Computed formation energy and net spin moment per atom for crystals that contain cobalt

The table covers 7 crystals that contain cobalt. Their formation energy and net spin moment per atom were obtained from calculations with PBE in VASP.

```
crystal      structure  formation energy (eV/atom)  net moment per atom (μB)
Nb3Co3C          Fd-3m                       -0.27                       0.2
Ti9Co2P4        P4/mbm                       -0.90                       0.0
Fe2CoPd           Amm2                        0.02                       1.9
Al8Fe4CoNi3      Pm-3m                       -0.51                       0.0
Ta6Zn15Co8       Fm-3m                       -0.04                       0.0
Fe2Co3Au3        P-4m2                        0.13                       1.4
Al18Co5Ni3          Cm                       -0.48                       0.0
```

- Across the table, net spin moment per atom and formation energy largely rise together.
- Compare Nb3Co3C and Ta6Zn15Co8: net spin moment per atom 0.2 μB and 0.0 μB, formation energy -0.27 eV/atom and -0.04 eV/atom. Despite the larger net spin moment per atom, Nb3Co3C has the lower formation energy.
- Fe2Co3Au3 has the highest formation energy in the table (0.13 eV/atom), and Ti9Co2P4 has the lowest formation energy (-0.90 eV/atom).